The table lists the density of states near the Fermi level and work function of 8 films with (110) faces, calculated with PBEsol in VASP. The geometries were taken from an earlier relaxation with PBE.

```
crystal	crystal structure	film	DOS within 0.2 eV of the Fermi level (states/eV per atom)	work function (eV)
TiNbCN(110)	P4/mmm	6.6 Å	0.41	3.5
Tl2BiAs(110)	–	9 Å, Bi at the surface	0.17	4.0
TiSiGe(110)	F222	8.5 Å	0.58	4.1
Al2Cu(110)	Immm	11.3 Å	0.36	4.1
TiRu(110)	–	9 Å, Ti at the surface	0.73	4.7
TaNb3(110)	Fm-3m	9.4 Å	1.35	4.7
AlRu(110)	CsCl type	4.2 Å	1.55	4.8
CoAu(110)	P4/mmm	9.8 Å	1.48	5.0
```

Among these crystals, the density of states near the Fermi level was highest for AlRu(110), with 1.55 states/eV per atom, and lowest for Tl2BiAs(110), with 0.17 states/eV per atom. Crystals with a higher density of states near the Fermi level mostly showed a larger work function as well. The tendency did not hold for TiNbCN(110) compared with Tl2BiAs(110): with a higher density of states near the Fermi level (0.41 states/eV per atom against 0.17 states/eV per atom), TiNbCN(110) had a smaller work function, 3.5 eV against 4.0 eV.